**Band gap and ionisation energy of films that contain sodium**

Here are band gap and ionisation energy for 11 films that contain sodium. All values come from PBEsol calculations run in VASP 6.6.1. Before these calculations, all structures had been relaxed with PBE.

```
crystal           crystal structure                    film  band gap (eV)  ionisation energy (eV)
RbNaICl(110)                   P4mm                  12.9 Å           3.82                   5.754
Na3HF2(100)                    C2/m                   5.0 Å           3.22                   4.261
NaAlO2(010)                  Pna2_1                   3.5 Å           2.58                   5.361
NaLiAl2S4(11-20)               P3m1                   9.6 Å           2.25                   5.795
Na2S(010)                      Pnma                  10.8 Å           1.79                   4.129
Na3AsS4(001)                P-42_1c                  10.8 Å           1.79                   5.966
NaLaO2(110)                       –  8 Å, La at the surface           1.77                   3.421
NaBiO2(001)                    C2/c                   7.2 Å           1.28                   4.433
NaS(10-10)                    P-62m                   4.4 Å           1.04                   3.536
NaMgAs(001)                  P4/nmm                  14.4 Å           0.97                   3.032
NaSrP(10-10)                  P-62m                  20.0 Å           0.61                   2.698
```

The band gap of RbNaICl(110) is largest in the table at 3.82 eV, while that of NaSrP(10-10) is smallest at 0.61 eV. Ionisation energy and band gap tend to go up together here: where the ionisation energy is higher, the band gap is mostly larger as well. Not every pair follows it. For Na3AsS4(001) the ionisation energy is 5.966 eV and for Na3HF2(100) it is 4.261 eV, but the band gap of Na3AsS4(001) (1.79 eV) is smaller than that of Na3HF2(100) (3.22 eV). RbNaICl(110) and NaLiAl2S4(11-20) have nearly the same ionisation energy (5.754 eV and 5.795 eV) but clearly different band gaps: 3.82 eV and 2.25 eV.